Here we collect 14 point defects in crystals that contain tungsten and list their change in volume per atom and density of states near the Fermi level. All values were calculated with LDA, using VASP.

\begin{tabular}{lrrrr}
\hline
crystal & crystal structure & defect & change in volume (\%) & DOS within 0.4 eV of the Fermi level (states/eV per atom) \\
\hline
WMoN2 & P3m1 & 25\% O & 1.516 & 0.514 \\
WMoTe4 & P2\_1/m & 12.5\% Sb & -2.648 & 0.344 \\
ReWMo2S8 & Pmm2 & 12.5\% P & -3.549 & 0.331 \\
WB2 & P6\_3/mmc & 12.5\% Ga & 10.724 & 0.369 \\
Al10WMo & P312 & Sn-doped, cell of 36 atoms & 1.349 & 0.199 \\
WMo3N4 & P-3m1 & Ta-doped, cell of 32 atoms & 0.364 & 0.374 \\
Re3W4 & I4mm & 12.5\% Ta & 0.669 & 0.768 \\
WMoB4 & R3m & 25\% C & -1.161 & 0.407 \\
TaWMo3P5 & P3m1 & 20\% Se & 2.570 & 0.493 \\
W2Si3Ge & I4\_1md & Sn-doped, cell of 24 atoms & 2.692 & 0.175 \\
W & bcc & 3.12\% Mo & -0.134 & 0.486 \\
HfWN & P31m & O-doped, cell of 27 atoms & 0.126 & 0.336 \\
WB3 & R-3m & 12.5\% V & -0.963 & 0.096 \\
AlW3C2 & P6\_3/mmc & 16.7\% In & 0.958 & 0.601 \\
\hline
\end{tabular}

- The density of states near the Fermi level runs from 0.096 states/eV per atom for WB3 with 12.5% V up to 0.768 states/eV per atom for Re3W4 with 12.5% Ta.
- Knowing the density of states near the Fermi level of a crystal here tells you little about its change in volume per atom.
- The density of states near the Fermi level hardly differs between WB2 with 12.5% Ga (0.369 states/eV per atom) and Ta-doped WMo3N4 (0.374 states/eV per atom). The change in volume per atom, on the other hand, does: 10.724 % against 0.364 %.